## Reflectance at 589 nm, refractive index at 193 nm and Young's modulus calculated for crystals of space group P4/mmm that contain oxygen

All values of reflectance at 589 nm, refractive index at 193 nm and Young's modulus in this table come from PBEsol calculations performed with VASP on 8 crystals of space group P4/mmm that contain oxygen.

\begin{tabular}{lrrr}
\hline
crystal & reflectance at 589 nm (\%) & refractive index at 193 nm & Young's modulus (GPa) \\
\hline
Ba2ZrHfO6 & 16 & 2.8 & 258.84 \\
Sr2ZrSnO6 & 14 & 2.2 & 234.53 \\
Ca2ZrTiO6 & 19 & 2.0 & 244.76 \\
Sr2SiGeO6 & 15 & 2.5 & 343.50 \\
ZrSnPb2O6 & 23 & 2.0 & 213.95 \\
HfSnPb2O6 & 22 & 2.3 & 227.91 \\
Ca6SiSnO2 & 41 & 1.2 & 120.70 \\
Ba2HfNbO6 & 10 & 2.7 & 255.94 \\
\hline
\end{tabular}

Moving to entries with a higher Young's modulus, one usually finds that the refractive index at 193 nm is higher as well. One deviation concerns Ca2ZrTiO6 and HfSnPb2O6, where the Young's modulus is higher for Ca2ZrTiO6 (244.76 GPa, compared with 227.91 GPa for HfSnPb2O6) but the refractive index at 193 nm of Ca2ZrTiO6 (2.0) is lower than that of HfSnPb2O6 (2.3). The 4 crystals that contain tin have a mean Young's modulus of 199.27 GPa, compared with 275.76 GPa for the rest. At the upper end of the range of Young's modulus lies Sr2SiGeO6 with 343.50 GPa, and at the lower end Ca6SiSnO2 with 120.70 GPa.